Calculated maximum gap near the Fermi level and distance to the site's neighbours of tellurium-doped crystals

The table covers 15 tellurium-doped crystals. Its columns give the maximum gap near the Fermi level and distance to the site's neighbours. Every value comes from a calculation with r2SCAN in VASP.

| crystal | crystal structure | defect | max. gap near the Fermi level (eV) | mean distance to neighbours (Å) |
|---|---|---|---|---|
| WPbO4 | P2_13 | Te-doped, cell of 24 atoms | 3.2 | 1.8236 |
| BP | wurtzite | Te-doped, cell of 36 atoms | 1.2 | 2.1884 |
| Be2SiGeAs4 | I-4 | Te-doped, cell of 32 atoms | 0.7 | 2.5394 |
| Zn3HgSe2S2 | Pmm2 | Te-doped, cell of 32 atoms | 1.1 | 2.6012 |
| GaSe | – | Te-doped, sheet, cell of 36 atoms | 2.4 | 2.6348 |
| Pt3Se4S2 | – | Te-doped, sheet, cell of 27 atoms | 1.5 | 2.6456 |
| Al2GaAs3 | P3m1 | Te-doped, cell of 24 atoms | 1.5 | 2.6814 |
| Al2AsP | P-4m2 | Te-doped, cell of 32 atoms | 1.6 | 2.6873 |
| ZnCdSe2 | P3m1 | Te-doped, cell of 32 atoms | 1.0 | 2.7061 |
| MgCdSi2As4 | I-4 | Te-doped, cell of 40 atoms | 1.5 | 2.7479 |
| GaSb | zinc blende | Te-doped, cell of 32 atoms | 0.3 | 2.7642 |
| Cd6SeS5 | Cm | Te-doped, cell of 24 atoms | 1.3 | 2.7782 |
| Cd4Hg2Se5S | P3m1 | Te-doped, cell of 36 atoms | 0.2 | 2.7991 |
| CaSe | rock salt | Te-doped, cell of 32 atoms | 2.5 | 3.0725 |
| CsBa2PI2 | P-6m2 | Te-doped, cell of 24 atoms | 1.6 | 3.6074 |

Here the maximum gap near the Fermi level does not follow the distance to the site's neighbours in any clear pattern. The distance to the site's neighbours is largest for Te-doped CsBa2PI2 and smallest for Te-doped WPbO4. The values are 3.6074 Å and 1.8236 Å. With 2.6012 Å and 2.6348 Å, the distance to the site's neighbours of Te-doped Zn3HgSe2S2 and Te-doped GaSe is nearly the same. The maximum gap near the Fermi level of Te-doped Zn3HgSe2S2 is 1.1 eV, that of Te-doped GaSe is 2.4 eV.